For 11 point defects in crystals that contain oxygen, the table reports the maximum atomic spin moment and maximum gap near the Fermi level. All entries come from AM05 calculations that we run in VASP 6.6.1. The geometries stem from an earlier relaxation at the r2SCAN level.

| crystal | crystal structure | defect | max. spin moment of an atom (μB) | max. gap near the Fermi level (eV) |
|---|---|---|---|---|
| MnAl2O4 | spinel | Fe-doped, cell of 56 atoms | 4.327 | 1.5 |
| Sc2SiGeO7 | Cm | 14.3% N | 0.531 | 2.7 |
| YClO | P4/nmm | N-doped, cell of 24 atoms | 0.488 | 3.9 |
| ScInO3 | R-3 | In vacancy, cell of 39 atoms | 0.486 | 3.0 |
| KNbO3 | Amm2 | N-doped, cell of 40 atoms | 0.473 | 1.3 |
| CaCO3 | R-3c | Cl-doped, cell of 40 atoms | 0.346 | 2.6 |
| Ba3Nb2O8 | R-3m | Ge-doped, cell of 26 atoms | 0.307 | 4.5 |
| Lu4S5O | C2 | 20% As | 0.284 | 1.0 |
| Sc3GaO6 | R-3 | Pb-doped, cell of 40 atoms | 0.253 | 2.1 |
| HfO2 | Pca2_1 | 12.5% Y | 0.153 | 4.3 |
| K3TaO8 | I-42m | Hf-doped, cell of 48 atoms | 0.100 | 3.1 |

The entries do not reveal a consistent dependence of the maximum atomic spin moment on the maximum gap near the Fermi level.